**The Fermi velocity, Debye temperature and density of states near the Fermi level of crystals of two elements from calculation**

The table lists the calculated Fermi velocity, Debye temperature and density of states near the Fermi level of 16 crystals of two elements, obtained with optB88-vdW in VASP.

| crystal | mean Fermi velocity (×10⁵ m/s) | elastic Debye temperature (K) | DOS within 0.2 eV of the Fermi level (states/eV per atom) |
|---|---|---|---|
| Zn3Pt (P-6m2) | 7.65 | 223.5 | 0.375 |
| Al2Au (antifluorite) | 10.86 | 282.9 | 0.310 |
| InMo3 (P4/mmm) | 3.22 | 339.8 | 0.677 |
| ScCu (CsCl type) | 4.80 | 353.2 | 0.689 |
| HfB (rock salt) | 6.69 | 390.9 | 0.566 |
| IrW (Pmma) | 5.69 | 399.0 | 0.648 |
| NbMo2 (I4/mmm) | 7.50 | 414.5 | 0.505 |
| NbIr3 (Cu3Au type) | 5.92 | 437.3 | 0.415 |
| AlNi (R-3m) | 6.57 | 455.6 | 0.389 |
| NbGe2 (I4/mmm) | 6.62 | 476.2 | 0.331 |
| TiNi3 (Cu3Au type) | 1.69 | 491.8 | 0.616 |
| HfN (rock salt) | 10.61 | 493.3 | 0.314 |
| AlNi (P4/mmm) | 7.12 | 493.3 | 0.412 |
| Co3W (Cu3Au type) | 2.37 | 499.7 | 0.705 |
| TiAl (P4/mmm) | 3.64 | 544.7 | 0.907 |
| TiN (rock salt) | 6.85 | 924.3 | 0.434 |

The Debye temperature is highest for TiN (924.3 K) and lowest for Zn3Pt (223.5 K). No clear relation between Debye temperature and Fermi velocity appears in these data.